# Shear modulus, maximum zone-centre phonon frequency without LO shift and volume per atom of crystals that contain tin

This update covers 9 crystals that contain tin, with the shear modulus, maximum zone-centre phonon frequency without LO shift and volume per atom of each calculated with LDA in CP2K.

| crystal | shear modulus (GPa) | max. phonon at Γ, no LO shift (cm⁻¹) | volume per atom (Å³) |
|---|---|---|---|
| SiSnC (C2/m) | 75 | 1005 | 16.425 |
| Al2CdSnO6 (P-3m1) | 46 | 839 | 11.062 |
| TiSnS4 (Imma) | 27 | 368 | 20.357 |
| Sn2TeSeS2 (P3m1) | 16 | 313 | 24.458 |
| Sn6SeS5 (P-3m1) | 37 | 229 | 23.471 |
| Ge2SnTe2Se (P3m1) | 29 | 178 | 25.915 |
| Si7Sn (Pm) | 57 | 505 | 20.976 |
| GeSn (wurtzite) | 37 | 240 | 27.219 |
| YSn3 (Cu3Au type) | 22 | 155 | 24.293 |

- As a rough rule here, the higher the maximum zone-centre phonon frequency without LO shift, the smaller the volume per atom.
- The trend does not hold for GeSn compared with YSn3. With 240 cm⁻¹ against 155 cm⁻¹, GeSn has the higher maximum zone-centre phonon frequency without LO shift, but its volume per atom of 27.219 Å³ is larger than that of YSn3, which is 24.293 Å³.
- For the 3 crystals that contain selenium, the volume per atom comes to 24.615 Å³ on average, against 20.055 Å³ for the remaining ones.

As a caveat, this kind of calculation does not show which of these crystals can be made, and some exist only on paper.